Crystals that contain copper: density of states near the Fermi level, mean nearest-neighbour distance and density

Calculated density of states near the Fermi level, mean nearest-neighbour distance and density for 8 crystals that contain copper follow. Method: revTPSS, program: VASP 6.6.1. Mean atomic mass is not a calculated result. It follows from the formula.

```
crystal,structure,DOS within 0.2 eV of the Fermi level (states/eV per atom),mean nearest-neighbour distance (Å),mean atomic mass (u),density (g/cm³)
Al5NiCuPt2,P3m1,0.49,2.4599,71.92,7.41
Cu3Pt,Cu3Au type,0.46,2.5938,96.43,12.98
Al6CuIr,P-6m2,0.32,2.4844,52.21,5.70
YCuAs2,P4/nmm,0.23,2.6561,75.57,6.87
MgCuAs,P4/nmm,0.34,2.5234,54.26,5.38
AlCu2Pt,P2/m,0.33,2.5770,87.29,11.17
SrZnCuGe2,I-4m2,0.23,2.6368,72.36,6.57
SrCuAuGe2,I-4m2,0.31,2.6724,98.68,8.54
```

Averaged over the 3 crystals that contain platinum, density of states near the Fermi level is 0.43 states/eV per atom. Over the remaining crystals it is 0.29 states/eV per atom. Mean nearest-neighbour distance and density of states near the Fermi level tend to move in opposite directions: where mean nearest-neighbour distance is larger, density of states near the Fermi level is usually lower. Cu3Pt and Al6CuIr go against this tendency. Cu3Pt has the larger mean nearest-neighbour distance (2.5938 Å against 2.4844 Å), yet its density of states near the Fermi level is higher: 0.46 states/eV per atom against 0.32 states/eV per atom. Not all of these crystals are known to be makeable. Some are purely hypothetical, and these calculations cannot tell which can be made.